# Crystals of space group R3m that contain selenium: longitudinal speed of sound and elastic constant C13

Calculations with PET-OMat-S in UPET 0.3.1 gave the longitudinal speed of sound and elastic constant C13 of the 15 crystals of space group R3m that contain selenium in this table. The formula alone fixes the mean atomic mass, so it is not a result of the calculations.

| crystal | longitudinal speed of sound (km/s) | C13 (GPa) | mean atomic mass (u) |
|---|---|---|---|
| Ni2SeS | 5.250 | 83.37 | 57 |
| MnZnSeS | 4.379 | 47.18 | 58 |
| CdNiTeSe | 3.178 | 46.74 | 94 |
| CuSnTeSe | 3.467 | 46.04 | 97 |
| MgBe3SeS3 | 6.760 | 35.14 | 28 |
| Cd4HgSe4S | 3.403 | 30.30 | 100 |
| Mg2Be2TeSe3 | 4.549 | 29.92 | 54 |
| SnPb4TeSe4 | 2.954 | 29.38 | 139 |
| Zn2TeSe | 3.856 | 26.76 | 84 |
| Cd2TeSe | 3.268 | 26.01 | 108 |
| ZnCd3Te3Se | 3.270 | 24.34 | 108 |
| MnCd4Te4Se | 3.213 | 23.96 | 109 |
| CdHg6Te4Se3 | 2.750 | 23.06 | 147 |
| Hg2TeSe | 2.722 | 22.53 | 152 |
| Mg2Hg6Te6SeS | 2.817 | 21.38 | 133 |

Crystals with a higher elastic constant C13 mostly have a lower mean atomic mass. CdNiTeSe breaks this tendency: its elastic constant C13 is higher than that of Mg2Be2TeSe3 (46.74 GPa against 29.92 GPa), yet its mean atomic mass is higher (94 u against 54 u). The elastic constant C13 ranges from 21.38 GPa for Mg2Hg6Te6SeS to 83.37 GPa for Ni2SeS. Calculations of this kind do not establish that all these crystals can be made, and some are known only on paper.